## Computed values of minimum direct gaps across crystals of space group Imma that contain oxygen

For 6 crystals of space group Imma that contain oxygen, the minimum direct gaps were calculated with WC using FLEUR MaX-R8.1. The results are collected in the following table. The geometries were taken from an earlier relaxation carried out with PBEsol. The mean atomic mass listed in the table is not a result of the calculations but follows directly from the chemical formula.

| crystal | minimum direct gap (eV) | mean atomic mass (u) |
|---|---|---|
| LaAlO3 | 3.792 | 42.8 |
| AlInO3 | 1.929 | 38.0 |
| MgGaInO4 | 2.198 | 39.0 |
| SrSnO3 | 1.923 | 50.9 |
| MgAlGaO4 | 3.901 | 26.4 |
| ZnCdGeO4 | 0.935 | 44.9 |

At the two ends of the range in minimum direct gap are ZnCdGeO4, with 0.935 eV, and MgAlGaO4, with 3.901 eV. In general, the minimum direct gap is smaller where the mean atomic mass is higher, with some exceptions. One departure from the trend concerns LaAlO3 and AlInO3. With a mean atomic mass of 42.8 u, LaAlO3 lies above AlInO3 at 38.0 u, but its minimum direct gap, 3.792 eV, is larger than that of AlInO3, 1.929 eV. The 3 crystals that contain aluminium have a mean minimum direct gap of 3.207 eV, compared with 1.685 eV for the remaining ones.